Listed below are the Debye temperature and elastic constant C44 of 10 crystals of space group Fm-3m, as obtained from calculations at the MACE-MPA-0 level with MACE.

```
crystal    elastic Debye temperature (K)  C44 (GPa)
Cs2ScInH6                            280      16.19
Li6MnCl8                             364      22.87
ZrNbPb2O6                            325      29.23
CuAu7                                148      30.49
NaLaTa2O6                            395      31.40
PaBa2SmO6                            366      48.79
Ca2GaOsO6                            465      55.73
SrZr2PbO6                            482      66.48
Sr2FeRuO6                            511      69.41
Mn8CN                                557      82.21
```

For most pairs of crystals in the table, the one with the higher elastic constant C44 also has the higher Debye temperature. One departure from the trend concerns CuAu7 and Li6MnCl8. With 30.49 GPa against 22.87 GPa, CuAu7 has the higher elastic constant C44, but its Debye temperature (148 K) is lower than that of Li6MnCl8 (364 K). Mn8CN shows the highest Debye temperature in the set, 557 K, while the lowest Debye temperature, 148 K, is found for CuAu7.